**Calculated gap between filled and empty levels and maximum atomic spin moment for gallium-doped crystals that contain oxygen**

We ran HSE06 calculations in VASP 6.6.1 for 19 gallium-doped crystals that contain oxygen. The table shows the resulting gap between filled and empty levels and maximum atomic spin moment. The crystal structures were relaxed beforehand with another method, r2SCAN.

```
crystal,crystal structure,defect,gap between filled and empty levels (eV),max. spin moment of an atom (μB)
ScNbSi2O8,I-4m2,"Ga-doped, cell of 36 atoms",0.000,0.1
PbO2,Pbcn,"Ga-doped, cell of 24 atoms",0.554,0.4
BaSi6N8O,Imm2,"Ga-doped, cell of 32 atoms",0.150,0.2
SiSn6O8,F-43m,"Ga-doped, cell of 30 atoms",0.991,0.4
AlAgSiO4,I-4,"Ga-doped, cell of 35 atoms",0.119,0.1
MgSiO3,R-3,"Ga-doped, cell of 40 atoms",0.000,0.1
Na2MgC2O6,R-3,"Ga-doped, cell of 44 atoms",0.000,0.2
Cd2SiGeO6,R3,"Ga-doped, cell of 40 atoms",0.000,0.1
LiNbO3,R3c,"Ga-doped, cell of 40 atoms",1.524,0.5
Sr3Ti2O7,I4/mmm,"Ga-doped, cell of 48 atoms",0.000,0.1
BiFeO3,R3c,"Ga-doped, cell of 40 atoms",3.289,4.1
ZrSiO4,I4_1/a,"Ga-doped, cell of 60 atoms",0.090,0.1
SnSiO4,C222_1,"Ga-doped, cell of 24 atoms",0.334,0.2
Ag2SO3,P2_1/c,"Ga-doped, cell of 48 atoms",0.651,0.3
In2Ge2O7,Fd-3m,"Ga-doped, cell of 44 atoms",0.000,0.1
SiCO4,P2_1,"Ga-doped, cell of 24 atoms",1.760,0.6
HfTiO4,P2_12_12,"Ga-doped, cell of 24 atoms",0.000,0.3
BeO,P4_2/mnm,"Ga-doped, cell of 32 atoms",1.000,0.3
Sr4SnO6,R-3c,"Ga-doped, cell of 44 atoms",0.518,0.1
```

Compare the maximum atomic spin moment and gap between filled and empty levels columns. Mostly, where the maximum atomic spin moment is larger, the gap between filled and empty levels is larger too. Compare Ga-doped HfTiO4 (maximum atomic spin moment 0.3 μB, gap between filled and empty levels 0.000 eV) with Ga-doped Sr4SnO6 (maximum atomic spin moment 0.1 μB, gap between filled and empty levels 0.518 eV). Ga-doped HfTiO4 has the larger maximum atomic spin moment, yet the smaller gap between filled and empty levels.